Calculations with PBE in CP2K were carried out for 17 point defects in crystals that contain oxygen, and the resulting substitution energy and maximum gap near the Fermi level are tabulated below.

| crystal | crystal structure | defect | substitution energy (eV) | max. gap near the Fermi level (eV) |
|---|---|---|---|---|
| BaMgMnO3 | Imm2 | Ga-doped, cell of 36 atoms | 3.091 | 0.8 |
| MgSn2O3 | P2_1/m | Sb-doped, cell of 24 atoms | 3.469 | 1.2 |
| InGaZnO4 | R3m | H-doped, cell of 28 atoms | 4.165 | 1.7 |
| SrSnO3 | cubic perovskite | Bi-doped, cell of 40 atoms | 2.348 | 1.1 |
| Ba4Ti2PtO10 | Cmce | Nb-doped, cell of 34 atoms | 1.676 | 1.1 |
| LiNbO3 | R3c | Na-doped, cell of 40 atoms | 0.711 | 3.4 |
| HgWTeO6 | P-42_1m | V-doped, cell of 36 atoms | −3.475 | 1.8 |
| AlBO3 | R-3c | Ge-doped, cell of 40 atoms | 5.850 | 3.1 |
| HfGeO4 | Cmmm | Si-doped, cell of 24 atoms | −2.597 | 1.5 |
| Mg3ZnO4 | Pm-3m | In-doped, cell of 32 atoms | 2.192 | 1.4 |
| TiO2 | P4_2/mnm | Nb-doped, cell of 24 atoms | 1.435 | 1.9 |
| GaPO4 | I-4 | Ge-doped, cell of 30 atoms | 5.219 | 4.2 |
| La2O3 | P-3m1 | Zr-doped, cell of 30 atoms | 2.018 | 3.6 |
| LiTaO3 | R3c | W-doped, cell of 40 atoms | 3.547 | 2.9 |
| LaTi2TaO8 | I-4m2 | Sb-doped, cell of 36 atoms | 7.930 | 1.1 |
| ScFeBi2O6 | R3 | Cd-doped, cell of 40 atoms | 1.612 | 1.0 |
| Hf2GeSnO8 | Immm | Ta-doped, cell of 36 atoms | 2.170 | 1.6 |

The maximum gap near the Fermi level and the substitution energy do not appear to be related in any clear way here. For the 3 crystals that contain magnesium, the maximum gap near the Fermi level averages 1.1 eV. The remaining crystals average 2.1 eV.